Crystals that contain arsenic: density and volume per atom

The table lists the density and volume per atom of 19 crystals that contain arsenic, calculated with PET-OMAD-S in UPET. Mean atomic mass is derived from composition and is not a calculated result.

| crystal | mean atomic mass (u) | density (g/cm³) | volume per atom (Å³) |
|---|---|---|---|
| NaAsF6 (R-3) | 26 | 2.94 | 15.0 |
| Sc4ZnAs4S (R3m) | 58 | 3.69 | 25.9 |
| Na3AsSe4 (P-42_1c) | 57 | 3.93 | 24.3 |
| Al2Ga4As3P3 (C2) | 54 | 4.20 | 21.4 |
| Ga3AsP2 (P-4m2) | 58 | 4.58 | 20.9 |
| Al2Ga2As3N (Pm) | 54 | 4.64 | 19.3 |
| Al3Ga3As2N4 (Amm2) | 41 | 4.64 | 14.8 |
| Al2Ga3As5 (I-4m2) | 64 | 4.64 | 22.8 |
| AlGa2As3 (Cc) | 65 | 4.75 | 22.8 |
| AlBSbAs (R3m) | 59 | 4.75 | 20.5 |
| In4AsP3 (Cc) | 78 | 4.99 | 26.1 |
| KPbAs (P6_3/mmc) | 107 | 5.10 | 34.9 |
| GaAs (R-3m) | 72 | 5.21 | 23.0 |
| AlGa7As6P2 (R3) | 64 | 5.26 | 20.2 |
| In4SbAsP2 (Pm) | 90 | 5.27 | 28.3 |
| Ga2AsN (R3m) | 57 | 5.70 | 16.6 |
| In3AgSbAsSe2 (Pmm2) | 101 | 5.72 | 29.3 |
| In3AsP2 (P4mm) | 80 | 6.16 | 21.6 |
| SrCu2As2 (I4/mmm) | 73 | 6.56 | 18.4 |

The volume per atom is largest for KPbAs and smallest for Al3Ga3As2N4, at 34.9 Å³ and 14.8 Å³. Crystals with a larger volume per atom mostly have a higher mean atomic mass.

Na3AsSe4 and SrCu2As2 run against the tendency. Na3AsSe4 has the larger volume per atom, 24.3 Å³ against 18.4 Å³, yet the lower mean atomic mass, 57 u against 73 u. Another exception concerns Sc4ZnAs4S, whose volume per atom of 25.9 Å³ is larger than the 21.6 Å³ of In3AsP2, but whose mean atomic mass of 58 u is lower than the 80 u of In3AsP2. Crystals that contain nitrogen (3 in the table) average 16.9 Å³ in volume per atom, the remaining ones 23.5 Å³.